None of the numbers below were measured. The elastic constant C33, Debye temperature and estimated Vickers hardness of these 19 crystals that contain aluminium were calculated with PET-MAD-S 1.6 in UPET 0.3.1.

```
crystal	C33 (GPa)	elastic Debye temperature (K)	estimated Vickers hardness (GPa)
Al2GaBN4 (I-42m)	348	933	22.8
Al6PN5 (P3m1)	328	788	13.7
AlB5As2P4 (P3m1)	325	735	15.6
Al2PN (R3m)	294	667	10.2
Al5B2As5P2 (R3m)	193	468	7.9
AlGa5As2N4 (P3m1)	260	443	8.8
Al3Ga2InP6 (P31m)	168	435	6.8
Al4As3P (P-4m2)	107	412	6.3
Al3SbP2 (P3m1)	142	395	5.5
Al2GaSbAs2 (I-4m2)	94	320	5.3
AlIn2As2N (I-4m2)	110	311	5.5
Al3GaSb2As2 (P3m1)	128	307	4.9
AlIn6P7 (R3m)	127	305	4.8
Al4Sb3As (P-4m2)	83	301	4.7
Al7Sb6As (R3m)	105	283	4.2
AlIn2As3 (I-4m2)	87	272	4.5
GaAlSb2 (P3m1)	109	264	4.4
AlGa2Sb3 (P3m1)	98	251	4.1
AlIn2SbAs2 (P3m1)	108	242	3.8
```

- Al2GaBN4 has the highest estimated Vickers hardness in the table, at 22.8 GPa, and AlIn2SbAs2 the lowest, at 3.8 GPa.
- Look down the table and a trend appears: crystals whose estimated Vickers hardness is higher usually have a Debye temperature that is higher.
- The trend does not hold for AlB5As2P4 and Al6PN5. With 15.6 GPa against 13.7 GPa, AlB5As2P4 is the one whose estimated Vickers hardness is higher, but its Debye temperature is lower (735 K against 788 K).
- On average, the estimated Vickers hardness is 15.4 GPa for the 3 crystals that contain boron and 6.1 GPa for the others.

These calculations say nothing about whether each crystal can be made in practice. Some of them exist only on paper.